## Calculated transverse speed of sound, band gap and Young's modulus of crystals of space group P-4m2 that contain phosphorus

This table contains 10 crystals of space group P-4m2 that contain phosphorus together with their transverse speed of sound, band gap and Young's modulus. None of the values were taken from elsewhere, since I calculated all of them with r2SCAN in VASP.

| crystal | transverse speed of sound (km/s) | band gap (eV) | Young's modulus (GPa) |
|---|---|---|---|
| In3AgP2Te2 | 1.970 | 0.30 | 55.5 |
| In2BiP | 1.876 | 0.00 | 56.6 |
| In3AuP2Te2 | 1.908 | 0.00 | 58.7 |
| In2SbP | 2.244 | 0.18 | 68.1 |
| In3CuP2Te2 | 2.254 | 0.28 | 70.9 |
| In2AsP | 2.499 | 0.52 | 82.5 |
| Th2AsPTe2 | 2.119 | 0.00 | 97.7 |
| In2PN | 2.641 | 0.00 | 103.4 |
| Al2GaInP4 | 3.705 | 1.89 | 120.5 |
| GaBP2 | 4.912 | 0.69 | 218.1 |

Crystals with a higher transverse speed of sound mostly have a larger band gap as well, though this is a tendency and not a strict rule. For In2PN and In3AgP2Te2, the relation is reversed. The transverse speed of sound of In2PN is higher (2.641 km/s against 1.970 km/s), but its band gap is smaller (0.00 eV against 0.30 eV).

These results do not show that each crystal can be made. Some of them exist only on paper.